The table holds calculated minimum direct gap and volume per atom. It covers 15 crystals of space group C2/m. The calculations used PBEsol in VASP. The mean atomic mass is taken directly from the formula.

```
crystal     minimum direct gap (eV)  volume per atom (Å³)  mean atomic mass (u)
ZnH8Br2N4                       4.3                 9.992                    19
Li2AlGaO4                       5.0                 8.462                    22
Sc4GeO8                         3.6                11.886                    29
Sc4GaN5                         1.2                10.881                    32
Mg4ZrHfO8                       4.1                11.702                    35
Zr3SiO8                         2.5                11.387                    36
Ga3AlN4                         1.6                 9.139                    37
NbInO4                          3.8                14.244                    45
ScIn3Cu4O8                      0.8                13.436                    48
YScInN3                         1.5                12.731                    48
Lu2AlGaO6                       3.8                10.795                    54
NaAuO2                          1.6                13.434                    63
SiGe4                           0.5                22.157                    64
Bi4NClO4                        0.6                17.528                    95
Cs2PbSe3                        0.9                40.173                   118
```

The volume per atom is largest for Cs2PbSe3, 40.173 Å³, and smallest for Li2AlGaO4, 8.462 Å³. As a rule, the volume per atom is larger where the mean atomic mass is higher. The rule is not strict. Not every pair fits. For Ga3AlN4 the mean atomic mass is 37 u and the volume per atom is 9.139 Å³. For Sc4GeO8 they are 29 u and 11.886 Å³. The volume per atom of Ga3AlN4 is smaller, although its mean atomic mass is higher. Lu2AlGaO6 and Mg4ZrHfO8 form a further exception. With 54 u, Lu2AlGaO6 has a higher mean atomic mass than Mg4ZrHfO8 with 35 u. But the volume per atom of Lu2AlGaO6 is smaller: 10.795 Å³ for Lu2AlGaO6, 11.702 Å³ for Mg4ZrHfO8.